The values of density and elastic constant C13 in this table are calculated, not measured. They come from SevenNet-l3i5 runs in SevenNet for 10 crystals of space group P-3m1.

| crystal | density (g/cm³) | C13 (GPa) |
|---|---|---|
| Pb3Te2S | 7.7 | 32.50 |
| TiMoN2 | 7.0 | 160.54 |
| In2NiPdSn4 | 7.5 | 47.08 |
| MgCu2SiO4 | 4.6 | 122.54 |
| Cu2HgSiO4 | 7.0 | 118.83 |
| LaTiAl2O6 | 4.8 | 165.78 |
| ZrMoN2 | 7.8 | 320.64 |
| HgSnPb4S6 | 7.2 | 45.06 |
| AlIn2Cu3O6 | 5.9 | 107.94 |
| Zn2SnTeSe2 | 6.3 | 42.92 |

No clear link between density and elastic constant C13 appears here. The density ranges from 4.6 g/cm³ for MgCu2SiO4 to 7.8 g/cm³ for ZrMoN2. The mean density is 5.6 g/cm³ for the 4 crystals that contain oxygen. It is 7.2 g/cm³ for the remaining ones.